**Mean nearest-neighbour distance and surface energy calculated for films that contain tungsten**

This memo collects calculated mean nearest-neighbour distance and surface energy for 14 films that contain tungsten. The calculations were run with r2SCAN in VASP.

```
crystal,crystal structure,film,mean nearest-neighbour distance (Å),surface energy (J/m²)
CaWO4(101),I4_1/a,14.2 Å,1.892,0.70
HfWO4(010),Cmmm,3.5 Å,1.989,1.30
Sr2MgWO6(100),I4/m,11.0 Å,2.007,1.51
WN(11-20),WC type,5.7 Å,2.106,1.82
WSi2(0001),P6_222,4.4 Å,2.528,2.20
W2MoSi6(100),Fmmm,9.1 Å,2.520,2.38
WB(110),I4_1/amd,5.5 Å,2.066,2.64
Ti2TaW3(11-20),P3m1,9.0 Å,2.649,2.72
TiW(100),Cmmm,7.9 Å,2.644,2.75
WMo3(100),C2/m,4.4 Å,2.571,2.98
TiW3(100),C2/m,8.9 Å,2.679,3.17
WB2(10-10),P6_3/mmc,10.1 Å,1.902,3.29
TaW2Mo2(100),C2/m,12.9 Å,2.660,3.66
TaW6(10-10),R-3,6.8 Å,2.647,3.72
```

The mean nearest-neighbour distance and the surface energy mostly move in the same direction. A crystal with a larger mean nearest-neighbour distance usually also has a higher surface energy. Comparing WSi2(0001) with WB2(10-10) shows an exception. The mean nearest-neighbour distance of WSi2(0001) is larger (2.528 Å against 1.902 Å), while its surface energy is lower (2.20 J/m² against 3.29 J/m²). In the comparison of TiW3(100) with TaW6(10-10), the tendency is broken as well. The mean nearest-neighbour distance is 2.679 Å for TiW3(100) and 2.647 Å for TaW6(10-10), so TiW3(100) has the larger mean nearest-neighbour distance. The surface energy of TiW3(100) is still lower, with 3.17 J/m² against 3.72 J/m².